Calculated formation energy and maximum atomic spin moment are given for 8 crystals of space group I4/mmm. The calculations were done with PBE+U in VASP.

```
crystal      formation energy (eV/atom)  max. spin moment of an atom (μB)
Ca2V3Ag2O10                       -2.24                               0.5
Li2La2V3O10                       -2.88                               1.0
Na2La2V3O10                       -2.88                               1.0
K2La2V3O10                        -2.90                               1.0
SrLa2Ni2O7                        -2.59                               1.4
Rb2KNi2F7                         -2.71                               1.8
Cs3Mn2F7                          -3.00                               4.7
SrGdMn2O5                         -2.76                               6.8
```

In this table, no clear relation is seen between maximum atomic spin moment and formation energy. The formation energy ranges from -3.00 eV/atom for Cs3Mn2F7 to -2.24 eV/atom for Ca2V3Ag2O10.